We have now calculated the maximum zone-centre phonon frequency without LO shift, volume per atom, c-axis lattice thermal conductivity at 300 K and formation energy for 10 crystals that contain gallium, using PBEsol in VASP, and the results are collected in the table.

```
crystal             max. phonon at Γ, no LO shift (cm⁻¹)  volume per atom (Å³)  c-axis lattice thermal conductivity at 300 K (W/(m K))  formation energy (eV/atom)
Ga2InBi2As (I-4m2)                                 212.9                  30.4                                                       2                      0.0085
AlGa3InSb5 (R3m)                                   316.4                  29.9                                                       9                     -0.0901
Al2GaAs2P (I-4m2)                                  413.1                  22.0                                                      21                     -0.4308
Al2GaInP4 (I-42m)                                  422.5                  21.5                                                      23                     -0.4338
Al2GaP3 (I-4m2)                                    447.5                  20.4                                                      30                     -0.5139
GaB2P3 (I-4m2)                                     727.2                  14.1                                                      42                     -0.2386
ScGaN2 (R3m)                                       639.1                  12.8                                                      36                     -1.0915
InGaZnO4 (R3m)                                     624.7                  11.7                                                      16                     -1.7346
GaCuO2 (P6_3/mmc)                                  748.9                  10.9                                                      39                     -1.4068
ScGa2InN4 (R-3m)                                   629.3                  10.6                                                       5                     -0.5457
```

- None of the other crystals reaches the c-axis lattice thermal conductivity at 300 K of GaB2P3, which is 42 W/(m K), and none goes below that of Ga2InBi2As, which is 2 W/(m K).
- Where the maximum zone-centre phonon frequency without LO shift is higher, the c-axis lattice thermal conductivity at 300 K is usually higher too.
- Compare ScGa2InN4 with Al2GaAs2P. The maximum zone-centre phonon frequency without LO shift is higher for ScGa2InN4 (629.3 cm⁻¹ against 413.1 cm⁻¹), but the c-axis lattice thermal conductivity at 300 K of ScGa2InN4 is lower (5 W/(m K) against 21 W/(m K)).
- If we take only the 5 crystals that contain indium, their mean c-axis lattice thermal conductivity at 300 K is 11 W/(m K), while the rest of the table averages 34 W/(m K).
- ScGaN2 and ScGa2InN4 have almost the same maximum zone-centre phonon frequency without LO shift (639.1 cm⁻¹ and 629.3 cm⁻¹), but their c-axis lattice thermal conductivity at 300 K differs clearly, 36 W/(m K) against 5 W/(m K).